### Results for sodium-doped crystals: change in volume per atom, substitution energy and distance to the site's neighbours

UPET 0.3.1 calculations at the PET-MAD-S 1.6 level provide the change in volume per atom, substitution energy and distance to the site's neighbours listed here for 9 sodium-doped crystals.

| crystal | crystal structure | defect | change in volume (%) | substitution energy (eV) | mean distance to neighbours (Å) |
|---|---|---|---|---|---|
| SnPb5Te4S2 | Pm | Na-doped, cell of 24 atoms | -1.0 | -1.2 | 3.205 |
| CaLi2 | cubic Laves | Na-doped, cell of 24 atoms | -0.6 | 0.2 | 3.684 |
| TaWMoN3 | P3m1 | Na-doped, cell of 24 atoms | -0.3 | 0.5 | 2.294 |
| CaCu5 | P6/mmm | Na-doped, cell of 36 atoms | -0.6 | 1.2 | 3.097 |
| CaPt2 | cubic Laves | Na-doped, cell of 24 atoms | -0.6 | 1.4 | 3.200 |
| Sr2TiRuO6 | P4/mmm | Na-doped, cell of 40 atoms | -0.8 | 3.6 | 2.781 |
| ZrHfCN | R3m | Na-doped, cell of 28 atoms | 0.4 | 3.8 | 2.420 |
| Sc4C3 | I-43d | Na-doped, cell of 28 atoms | 0.8 | 3.8 | 2.469 |
| ZrTiC2 | R-3m | Na-doped, cell of 28 atoms | 0.2 | 6.6 | 2.412 |

The largest change in volume per atom in the table belongs to Na-doped Sc4C3 (0.8 %), the smallest to Na-doped SnPb5Te4S2 (-1.0 %). As a rule, a higher substitution energy goes with a larger change in volume per atom in this table, though not in every case. Na-doped Sr2TiRuO6 and Na-doped TaWMoN3 go against this tendency. The substitution energy of Na-doped Sr2TiRuO6 is higher (3.6 eV against 0.5 eV), but its change in volume per atom is smaller (-0.8 % against -0.3 %). Change in volume per atom averages 0.5 % among the 3 crystals that contain carbon and -0.7 % among the others. Here the defects carry no charge, and atoms are exchanged with the pure elements in computing their energies.